This table collects 12 crystals that contain antimony. Their Young's modulus, Debye temperature and mean nearest-neighbour distance were calculated with CP2K 2026.2 at the LDA level.

\begin{tabular}{lrrrr}
\hline
crystal & structure & Young's modulus (GPa) & elastic Debye temperature (K) & mean nearest-neighbour distance (Å) \\
\hline
CsRbAgSbCl6 & F-43m & 34.42 & 199 & 2.8026 \\
AlGa2InSb4 & Pm & 76.64 & 254 & 2.6449 \\
AlGa2SbP2 & P3m1 & 105.27 & 364 & 2.3844 \\
GaSb & zinc blende & 85.65 & 268 & 2.6222 \\
Bi3Sb & Pm & 52.75 & 153 & 2.9872 \\
B4Sb3As & P-43m & 233.78 & 522 & 2.1539 \\
Sb4Te4SeS & P2/m & 62.18 & 213 & 2.9376 \\
AlInBSb3 & Cc & 91.24 & 286 & 2.4181 \\
AlGaIn2Sb4 & Pmm2 & 68.90 & 235 & 2.6819 \\
Ga4SbAs3 & P-43m & 100.44 & 311 & 2.4712 \\
InNiSb & half-Heusler & 99.07 & 260 & 2.6588 \\
In2SbP & R-3m & 70.38 & 230 & 2.7952 \\
\hline
\end{tabular}

The Young's modulus spans from 34.42 GPa for CsRbAgSbCl6 up to 233.78 GPa for B4Sb3As. Looking at Debye temperature and Young's modulus side by side, most crystals with a higher Debye temperature also show a higher Young's modulus. The trend does not hold for CsRbAgSbCl6 and Bi3Sb. CsRbAgSbCl6 has a higher Debye temperature than Bi3Sb (199 K and 153 K). Its Young's modulus of 34.42 GPa is still lower than the 52.75 GPa of Bi3Sb.